Below are the elastic constant C33, mean nearest-neighbour distance and formation energy of 15 crystals that contain tin. We calculated them with SevenNet-l3i5, using SevenNet 0.13.0.

| crystal | structure | C33 (GPa) | mean nearest-neighbour distance (Å) | formation energy (eV/atom) |
|---|---|---|---|---|
| Cu2SiSnO4 | P-3m1 | 377.8 | 1.969 | -0.9645 |
| HfSiSnC | P3m1 | 251.7 | 2.108 | 0.4604 |
| Sr3HfSnO7 | I4mm | 243.8 | 2.191 | -2.7880 |
| TiSi2GeSn2C2 | P3m1 | 178.0 | 2.204 | 0.4974 |
| Ca2ZrSnO6 | P4/mmm | 303.4 | 2.215 | -2.5804 |
| Ba2NbSnO6 | P4/mmm | 242.6 | 2.258 | -2.4562 |
| Si9Sn | I-4m2 | 119.6 | 2.399 | 0.0711 |
| Si3Ge5Sn2 | R3m | 112.2 | 2.482 | 0.0508 |
| Ge4Sn | I-4m2 | 81.7 | 2.545 | 0.0161 |
| Cu3Rh3Sn2 | R-3m | 220.4 | 2.665 | -0.1622 |
| CuPd5Sn6 | P-3m1 | 124.2 | 2.731 | -0.4179 |
| CuAg2Sn3 | R-3c | 106.0 | 2.755 | 0.0356 |
| BaCuSnSe4 | I4mm | 48.1 | 2.760 | -0.5423 |
| BaSn2PbSe6 | P4/mmm | 97.4 | 2.842 | -0.5058 |
| Sn2SeS | P4/mmm | 117.2 | 2.975 | -0.4105 |

- Cu2SiSnO4 has the highest elastic constant C33 in the table, at 377.8 GPa. BaCuSnSe4 has the lowest elastic constant C33, at 48.1 GPa.
- On the whole, a crystal with a higher elastic constant C33 has a smaller mean nearest-neighbour distance. This is a tendency, not a law.
- Compare Sn2SeS and Ge4Sn. Sn2SeS has the higher elastic constant C33, 117.2 GPa against 81.7 GPa. But its mean nearest-neighbour distance, 2.975 Å, is larger than the 2.545 Å of Ge4Sn.
- Another counter-example is Cu3Rh3Sn2 compared with Si9Sn. The higher elastic constant C33 belongs to Cu3Rh3Sn2, with 220.4 GPa against 119.6 GPa. Even so, Cu3Rh3Sn2 has a mean nearest-neighbour distance of 2.665 Å, which is larger than the 2.399 Å of Si9Sn.
- The mean elastic constant C33 is 291.9 GPa for the 4 crystals that contain oxygen, and 132.4 GPa for the rest.